# Net spin moment per atom and density of states near the Fermi level for a set of crystals of three elements

For 8 crystals of three elements, the table gives net spin moment per atom and density of states near the Fermi level. The values come from LDA calculations run in VASP. Geometries come from a prior relaxation with PBE+D3(BJ).

```
crystal	net moment per atom (μB)	DOS within 0.2 eV of the Fermi level (states/eV per atom)
CoNiO4 (P2/m)	0.1	0.567
VSnSe4 (P-3m1)	0.2	0.465
RuWO4 (P-6m2)	0.1	0.687
VSn2S6 (C2/m)	0.1	0.458
ReTeS (P-6m2)	0.0	0.873
TiReSe4 (P-6m2)	0.0	0.755
Fe2AsCl (P4mm)	1.1	0.565
VAlTe4 (P2/m)	0.0	0.663
```

At the top of the range in density of states near the Fermi level stands ReTeS with 0.873 states/eV per atom. At the bottom stands VSn2S6 with 0.458 states/eV per atom. Crystals with a larger net spin moment per atom mostly have a lower density of states near the Fermi level. The trend does not hold for Fe2AsCl and VSn2S6. Although the net spin moment per atom of Fe2AsCl is larger (1.1 μB versus 0.1 μB), its density of states near the Fermi level is higher (0.565 states/eV per atom versus 0.458 states/eV per atom). For the 3 entries that contain vanadium, the mean density of states near the Fermi level comes to 0.529 states/eV per atom, while the rest come to 0.689 states/eV per atom.